Calculated volume per atom, elastic constant C13 and elastic constant C33 of crystals of four elements

Below are 12 crystals of four elements. Their volume per atom, elastic constant C13 and elastic constant C33 were calculated with PBEsol. The program was SIESTA. The mean atomic mass was not calculated. It is taken from the formula.

```
crystal	volume per atom (Å³)	C13 (GPa)	C33 (GPa)	mean atomic mass (u)
SrLi2GeS4 (I-42m)	20.52	29.9	60	37.8
SrCaSn2O6 (P4/mmm)	13.46	73.9	315	46.1
TiNb2MoN4 (P3m1)	10.20	180.2	749	48.2
ScCdPS (R3m)	24.79	57.9	98	55.1
Sr2LaTaO6 (R-3)	15.08	73.1	184	59.1
Sr2Y2P2C (P-6m2)	26.37	29.9	99	61.0
ZnPdPb2O6 (R3)	12.60	74.5	110	68.2
AlInSbN (P3m1)	21.74	47.0	140	69.4
MgPbSeS (R3m)	23.40	44.7	102	85.6
NbCu3Te3Se (R3m)	25.01	18.4	55	93.2
Cd8Te4SeS3 (P3m1)	29.31	39.7	86	99.1
Cd8Te4Se3S (P3m1)	30.26	38.0	80	104.9
```

The elastic constant C13 and the elastic constant C33 tend to rise together. There may be exceptions. Compare ScCdPS with MgPbSeS. ScCdPS has an elastic constant C13 of 57.9 GPa, MgPbSeS one of 44.7 GPa. Still, ScCdPS has a lower elastic constant C33, with 98 GPa against 102 GPa.